## Computed shear modulus and formation energy of selected crystals that contain phosphorus

The calculations used PET-OMat-S as implemented in UPET 0.3.1. They were carried out for 10 crystals that contain phosphorus. The table gives the resulting shear modulus and formation energy. Unlike the other columns, the mean atomic mass is fixed by the formula.

| crystal | mean atomic mass (u) | shear modulus (GPa) | formation energy (eV/atom) |
|---|---|---|---|
| Al6P5N (P31m) | 27.6 | 50.2 | −0.6869 |
| Al3InP4 (P-43m) | 40.0 | 41.8 | −0.5201 |
| Al3As2P (Cm) | 43.6 | 41.4 | −0.5249 |
| Zr4AsP7 (Pm) | 54.7 | 80.3 | −0.9493 |
| Co2Cu2AsP (P4mm) | 58.5 | 25.3 | −0.0329 |
| Al2GaIn5P8 (Amm2) | 59.1 | 36.1 | −0.3422 |
| Ag3PbP7 (P2_1/m) | 68.0 | 24.0 | −0.0291 |
| Nb3AsP2 (Imm2) | 69.3 | 97.3 | −0.8690 |
| Al4In4Bi4AsP3 (Imm2) | 98.2 | 19.3 | −0.0862 |
| In6Sb3As2P (P3m1) | 102.9 | 19.9 | −0.1394 |

Where the shear modulus is higher, the formation energy is mostly lower. Co2Cu2AsP does not fit this pattern when set beside In6Sb3As2P. Its shear modulus is higher, 25.3 GPa against 19.9 GPa. Its formation energy is higher, −0.0329 eV/atom against −0.1394 eV/atom. The tendency also fails for Ag3PbP7 relative to Al4In4Bi4AsP3. Here Ag3PbP7 is the crystal with the higher shear modulus, 24.0 GPa as opposed to 19.3 GPa. Its formation energy, however, is higher than that of Al4In4Bi4AsP3, with −0.0291 eV/atom as opposed to −0.0862 eV/atom.